**Calculated formation energy and volume per atom of crystals that contain zirconium**

The table below lists the formation energy and volume per atom of 9 crystals that contain zirconium, calculated with PBE in CP2K.

| crystal | structure | formation energy (eV/atom) | volume per atom (Å³) |
|---|---|---|---|
| Sc2ZrAs2SeS | Pmm2 | -1.31 | 22.2 |
| ZrHfS2O2 | Cmmm | -2.39 | 17.2 |
| PbZrO3 | Amm2 | -2.48 | 15.1 |
| ZrTaSiC | R3m | -0.59 | 15.1 |
| LaZrFe4Si4 | C2/m | -0.52 | 15.0 |
| CaZrO3 | P4mm | -3.18 | 14.6 |
| ZrNbO4 | Pc | -2.88 | 11.2 |
| ZrHfMo4N6 | P-3m1 | -0.70 | 10.8 |
| ZrTi4N5 | I4/m | -1.71 | 10.2 |

The largest volume per atom in the table belongs to Sc2ZrAs2SeS (22.2 Å³), the smallest to ZrTi4N5 (10.2 Å³). Across these crystals, formation energy shows no clear dependence on volume per atom.